Below are calculated band gap and ionisation energy for 10 sheets that contain gallium. Method: LDA, program: SIESTA.

| crystal | form | band gap (eV) | ionisation energy (eV) |
|---|---|---|---|
| Ga3Se2S | single layer | 2.341 | 6.04 |
| Ga6Se5S | single layer | 2.272 | 5.97 |
| GaIn2Se2S | single layer | 1.869 | 6.14 |
| Ga2SeS | 2 layers | 1.771 | 5.66 |
| GaSe | 3 layers | 1.282 | 5.48 |
| GaIn2Se3 | 2 layers | 1.153 | 5.65 |
| GaGeTe | single layer | 1.006 | 5.06 |
| ScGaS3 | single layer | 0.981 | 6.84 |
| GaTe | 4 layers | 0.387 | 4.63 |
| Ga2S3 | single layer | 0.359 | 6.51 |

Band gap and ionisation energy show no clear connection in this set of crystals. Splitting the table: 6 crystals contain sulfur, and their mean ionisation energy is 6.19 eV, against 5.21 eV for the remaining ones.